Using the unnamed code, we computed the density of states near the Fermi level and change in volume per atom of 9 point defects in crystals that contain cobalt at the r2SCAN+rVV10 level. The results are listed in the table.

| crystal | crystal structure | defect | DOS within 0.4 eV of the Fermi level (states/eV per atom) | change in volume (%) |
|---|---|---|---|---|
| Zr6In2Co | P-62m | 16.7% Mg | 1.076 | −0.134 |
| BaCo2Ge2 | I4/mmm | 10% Zn | 0.597 | 1.563 |
| Co3W | P6_3/mmc | Ti-doped, cell of 24 atoms | 0.571 | −0.544 |
| Co5NiS8 | F-43m | Au-doped, cell of 56 atoms | 0.566 | 1.540 |
| Co3CuN | Pm-3m | C-doped, cell of 40 atoms | 0.519 | 0.237 |
| FeCo2Si | Heusler | Zn-doped, cell of 32 atoms | 0.410 | 1.222 |
| CoNiSiGe | Pmn2_1 | 25% Ga | 0.332 | 4.356 |
| CoSi2 | fluorite | As-doped, cell of 24 atoms | 0.207 | 4.182 |
| CoPtO2 | R-3m | 25% Ag | 0.186 | 1.636 |

In general, the change in volume per atom decreases as the density of states near the Fermi level increases, so that a higher density of states near the Fermi level mostly goes with a smaller change in volume per atom. This trend is not without exceptions. BaCo2Ge2 with 10% Zn has a higher density of states near the Fermi level than C-doped Co3CuN (0.597 states/eV per atom against 0.519 states/eV per atom), yet its change in volume per atom is larger (1.563 % against 0.237 %). Among the crystals considered, CoNiSiGe with 25% Ga has the largest change in volume per atom (4.356 %), whereas Ti-doped Co3W has the smallest change in volume per atom (−0.544 %). The density of states near the Fermi level of Ti-doped Co3W (0.571 states/eV per atom) is close to that of Au-doped Co5NiS8 (0.566 states/eV per atom), while the change in volume per atom of Ti-doped Co3W (−0.544 %) departs clearly from that of Au-doped Co5NiS8 (1.540 %).